## The mean nearest-neighbour distances of crystals of space group P-6m2 that contain carbon from calculation

I calculated the mean nearest-neighbour distances of 9 crystals of space group P-6m2 that contain carbon with rev-vdW-DF2, using VASP 6.6.1, and collect the results in the table below. The mean atomic mass follows from the formula and does not depend on the calculations.

| crystal | mean nearest-neighbour distance (Å) | mean atomic mass (u) |
|---|---|---|
| SiC11 | 1.502 | 13 |
| GeC11 | 1.530 | 17 |
| SnC11 | 1.606 | 21 |
| PbC11 | 1.639 | 28 |
| Si2GeC | 2.093 | 35 |
| ZrSiC2 | 2.027 | 36 |
| HfSiC2 | 2.022 | 58 |
| SnC | 2.079 | 65 |
| GePb2C | 2.638 | 125 |

On the whole, the mean atomic mass rises with the mean nearest-neighbour distance: where the mean nearest-neighbour distance is larger, the mean atomic mass is mostly higher too. This does not hold for Si2GeC and HfSiC2. Although Si2GeC has the larger mean nearest-neighbour distance (2.093 Å against 2.022 Å), its mean atomic mass (35 u) is lower than that of HfSiC2 (58 u). At 2.638 Å, the mean nearest-neighbour distance of GePb2C is the largest in the table. The smallest mean nearest-neighbour distance, 1.502 Å, belongs to SiC11.